We calculate the minimum direct gaps of 10 crystals of space group Fm-3m. We use LDA and run the calculations in ABINIT 10.8.3. The table below shows the results. The crystal structures come from an earlier relaxation with r2SCAN. The formula fixes the mean atomic mass. The calculations do not produce it.

```
crystal    mean atomic mass (u)  minimum direct gap (eV)
NaPF6                     20.99                      7.2
Rb2KAsF6                  39.89                      4.5
Sr2ZrSnO6                 48.12                      4.0
Sr2ZrHfO6                 54.09                      3.4
Sr2ZrPbO6                 56.97                      2.6
K2SeBr6                   70.73                      1.8
K2TaNbO6                  44.80                      1.8
K2PtBr6                   83.63                      0.9
Tl3SbBr6                 121.43                      0.8
K3Sb                      59.76                      0.6
```

The minimum direct gap and the mean atomic mass tend to move in opposite directions. A larger minimum direct gap usually goes with a lower mean atomic mass. An exception is Sr2ZrHfO6 against K2TaNbO6. Its minimum direct gap is larger (3.4 eV against 1.8 eV), yet its mean atomic mass is higher (54.09 u against 44.80 u). Another exception comes from K2PtBr6 and K3Sb. The minimum direct gap of K2PtBr6 is 0.9 eV, and that of K3Sb is 0.6 eV. So K2PtBr6 has the larger minimum direct gap. Still, its mean atomic mass of 83.63 u is higher than the 59.76 u of K3Sb. Group the crystals. Those that contain bromine (3 of them) average 1.2 eV in minimum direct gap. The remaining ones average 3.4 eV. K3Sb shows the smallest minimum direct gap, 0.6 eV. NaPF6 shows the largest, 7.2 eV.